## Computed volume per atom and density across crystals that contain germanium

For 17 crystals that contain germanium, the volume per atom and density were calculated with LDA using SIESTA, and the results are given below. The mean atomic mass is not a calculated result but follows from the formula. Compared with measurement, LDA usually gives slightly smaller volumes and therefore slightly higher densities.

| crystal | structure | volume per atom (Å³) | density (g/cm³) | mean atomic mass (u) |
|---|---|---|---|---|
| MgZnGe2O6 | R3 | 9.701 | 5.665 | 33.1 |
| Ge3N4 | P6_3/m | 12.325 | 5.272 | 39.1 |
| Li2ZnGe | F-43m | 13.450 | 4.688 | 38.0 |
| GeC | Imm2 | 13.591 | 5.171 | 42.3 |
| Si2GeC | R3m | 14.653 | 3.989 | 35.2 |
| NbMo2Ge6 | C222 | 15.044 | 8.838 | 80.1 |
| Nb3Ge2Sn3C4 | P3m1 | 17.714 | 6.469 | 69.0 |
| GeS2 | CdI2 type | 18.784 | 4.030 | 45.6 |
| TaGe2Sb | R3m | 20.115 | 9.245 | 112.0 |
| Ge2Sn2SeS7 | P3m1 | 20.565 | 4.617 | 57.2 |
| GeSnSeS3 | P3m1 | 21.106 | 4.806 | 61.1 |
| Ge2SnPb3C2 | P3m1 | 22.547 | 8.374 | 113.7 |
| Si3Ge4Sn | R3m | 22.890 | 4.475 | 61.7 |
| Si2Ge3Pb | I-4m2 | 24.050 | 5.538 | 80.2 |
| Si4GeSn3 | P2 | 25.002 | 4.492 | 67.6 |
| Ga2Ge2Te5 | P-3m1 | 25.895 | 6.574 | 102.5 |
| Cu4GeSnTe6 | Cm | 26.711 | 6.274 | 100.9 |

Most crystals with a larger volume per atom also show a higher mean atomic mass, although the pattern is not strict. Si4GeSn3 has a larger volume per atom than TaGe2Sb (25.002 Å³ against 20.115 Å³), yet its mean atomic mass is lower: 67.6 u against 112.0 u.

The tendency also fails for Ge2Sn2SeS7 relative to NbMo2Ge6: despite a larger volume per atom (20.565 Å³ against 15.044 Å³), Ge2Sn2SeS7 shows a lower mean atomic mass, namely 57.2 u against 80.1 u. The volume per atom ranges from 9.701 Å³ for MgZnGe2O6 to 26.711 Å³ for Cu4GeSnTe6. The mean volume per atom is 22.362 Å³ among the 7 crystals that contain tin and 16.761 Å³ among the others.